The following values of electron affinity and layer spacing were calculated for 7 sheets that contain platinum with PBE+D3(BJ), using VASP.

<table>
<tr><th>crystal</th><th>form</th><th>electron affinity (eV)</th><th>layer spacing (Å)</th></tr>
<tr><td>PtTe2</td><td>parallel, Te over Te</td><td>4.171</td><td>6.58</td></tr>
<tr><td>PtSe2</td><td>parallel, Se over Se</td><td>4.468</td><td>6.18</td></tr>
<tr><td>HfPt3Se8</td><td>2 layers</td><td>4.701</td><td>5.41</td></tr>
<tr><td>PtSeS</td><td>3 layers</td><td>4.740</td><td>4.87</td></tr>
<tr><td>HfPtS4</td><td>2 layers</td><td>5.104</td><td>5.57</td></tr>
<tr><td>ZrPtSn2Se8</td><td>2 layers</td><td>5.324</td><td>6.01</td></tr>
<tr><td>PtO2</td><td>turned 180°, O over a deeper O</td><td>5.466</td><td>4.29</td></tr>
</table>

At 6.58 Å, the layer spacing of PtTe2 is the largest in the set. That of PtO2, 4.29 Å, is the smallest. Crystals with a larger electron affinity tend to have a smaller layer spacing. The tendency does not hold for ZrPtSn2Se8 and HfPt3Se8. The electron affinity of ZrPtSn2Se8 is larger, 5.324 eV against 4.701 eV, but its layer spacing, 6.01 Å, is larger than that of HfPt3Se8, 5.41 Å.